**Reading a table of ionisation energy and minimum direct gap for films that contain indium**

We calculated the ionisation energy and minimum direct gap of 13 films that contain indium with r2SCAN, running the calculations in VASP. The table gathers the results. The structures used here were relaxed beforehand with PBE, another method.

```
crystal	crystal structure	film	ionisation energy (eV)	minimum direct gap (eV)
GaIn3Sb4(010)	Cm	11.6 Å	4.7	0.730
AlInP2(11-20)	–	8 Å, P at the surface	5.8	2.080
AlIn2As2P(010)	Cm	8.4 Å	5.5	1.611
GaInSbP(11-20)	P3m1	4.3 Å	5.5	1.726
Al2Ga2InAs5(11-20)	R3m	4.1 Å	5.6	2.169
InAs(110)	zinc blende	10.9 Å	5.1	0.873
AlGa2In2P5(11-20)	R3m	8.0 Å	5.7	1.970
InAlN2(11-20)	P3m1	8.3 Å	5.4	1.280
Ga2In3P5(100)	I-4m2	8.2 Å	5.4	1.634
GaInN2(010)	Cm	8.5 Å	5.7	0.981
AlIn4As3P2(11-20)	R3m	8.5 Å	5.4	1.444
In2SbAs(110)	–	9 Å, As at the surface	5.0	0.797
AgInTe2(110)	I-42d	9.3 Å	5.4	1.276
```

Start by finding the ends of the range. Al2Ga2InAs5(11-20) has the largest minimum direct gap in the table, 2.169 eV, and GaIn3Sb4(010) has the smallest minimum direct gap, 0.730 eV. A crystal with a higher ionisation energy will, more often than not, also have a larger minimum direct gap. GaInN2(010) and Ga2In3P5(100) run against this tendency. GaInN2(010) has the higher ionisation energy of the two (5.7 eV and 5.4 eV), while its minimum direct gap is smaller (0.981 eV and 1.634 eV). The 6 crystals that contain aluminium have a mean minimum direct gap of 1.759 eV. For the others the mean is 1.145 eV.